Crystals of two elements: Fermi velocity and density of states near the Fermi level

The table covers 20 crystals of two elements. Its columns give the Fermi velocity and density of states near the Fermi level, as calculated with PBEsol in SIESTA. The mean atomic mass comes from the formula alone, not from the calculations.

```
crystal             mean Fermi velocity (×10⁵ m/s)  mean atomic mass (u)  DOS within 0.2 eV of the Fermi level (states/eV per atom)
ZnAg (Fd-3m)                                  14.5                  86.6                                                        0.2
AlPt (R-3m)                                    9.8                 111.0                                                        0.3
Au2Pd (I4/mmm)                                 9.5                 166.8                                                        0.3
BaZn (CsCl type)                               7.1                 101.4                                                        0.6
SiC (rock salt)                                5.2                  20.0                                                        0.2
CoN (zinc blende)                              5.1                  36.5                                                        0.7
AgSe (zinc blende)                             5.0                  93.4                                                        0.9
TiN (P6_3/mmc)                                 4.9                  30.9                                                        0.5
ZnN (zinc blende)                              4.6                  39.7                                                        0.8
In2Co (P4/mmm)                                 4.5                  96.2                                                        0.7
NbNi3 (I4/mmm)                                 4.0                  67.2                                                        0.4
Ta2C (R-3m)                                    3.9                 124.6                                                        0.6
Zr2Zn (I4/mmm)                                 3.6                  82.6                                                        1.0
AuCl (rock salt)                               3.6                 116.2                                                        0.3
TiPt (Pmma)                                    3.4                 121.5                                                        1.0
FePd (WC type)                                 3.4                  81.1                                                        0.9
ScSe (NiAs type)                               3.3                  62.0                                                        0.7
Ti2Mo (P-3m1)                                  2.8                  63.9                                                        1.3
TiGa (CsCl type)                               2.6                  58.8                                                        1.4
FeCo (WC type)                                 2.6                  57.4                                                        1.7
```

The mean Fermi velocity is 7.5 ×10⁵ m/s for the 4 crystals that contain zinc. It is 4.6 ×10⁵ m/s for the rest. The table shows a tendency. The higher the density of states near the Fermi level, the lower the Fermi velocity, in most cases. CoN and AuCl are an exception. CoN has the higher density of states near the Fermi level (0.7 states/eV per atom against 0.3 states/eV per atom). Yet its Fermi velocity is higher, at 5.1 ×10⁵ m/s against 3.6 ×10⁵ m/s.